# Calculated mean nearest-neighbour distance and surface energy of films that contain lead

For 16 films that contain lead, the table lists mean nearest-neighbour distance and surface energy. These are calculated values, obtained with SevenNet-l3i5 in SevenNet.

| crystal | crystal structure | film | mean nearest-neighbour distance (Å) | surface energy (J/m²) |
|---|---|---|---|---|
| Pb5Se4S(010) | Immm | 12.4 Å | 2.860 | 0.1 |
| SiPbC2(11-20) | P6_3mc | 8.5 Å | 1.959 | 0.8 |
| PbSnS2(110) | P4/mmm | 11.8 Å | 2.666 | 0.1 |
| BaAu2PbO4(010) | C2/m | 3.8 Å | 2.095 | 0.3 |
| PbS(110) | rock salt | 8.3 Å | 2.753 | 0.2 |
| Pb4SeS3(11-20) | R-3m | 4.3 Å | 2.747 | 0.2 |
| PbO2(110) | rutile | 10.6 Å | 2.168 | 0.7 |
| MgSnPb4S6(110) | P2/m | 10.8 Å | 2.705 | 0.3 |
| ZnPbPN(11-20) | P3m1 | 3.8 Å | 2.088 | 0.3 |
| SnPbTe2(11-20) | R-3m | 9.2 Å | 3.018 | 0.2 |
| Ge2SnPb(100) | Pmn2_1 | 6.6 Å | 2.704 | 0.4 |
| K2PbPCl(100) | Cmmm | 9.8 Å | 3.038 | 0.1 |
| PbSb2O6(11-20) | P-31m | 10.8 Å | 2.034 | 0.9 |
| SnPbSe2(11-20) | R-3m | 13.0 Å | 2.847 | 0.2 |
| PbSe(001) | rock salt | 12.4 Å | 2.890 | 0.1 |
| Pb2SeS(100) | P4/nmm | 8.6 Å | 2.817 | 0.2 |

If you compare two crystals, the one with the larger mean nearest-neighbour distance usually has the lower surface energy. There are exceptions, such as SnPbTe2(11-20) compared with PbSnS2(110). The mean nearest-neighbour distance is larger for SnPbTe2(11-20), at 3.018 Å rather than 2.666 Å, and yet the surface energy is higher, at 0.2 J/m² rather than 0.1 J/m². The mean nearest-neighbour distance ranges from 1.959 Å for SiPbC2(11-20) up to 3.038 Å for K2PbPCl(100).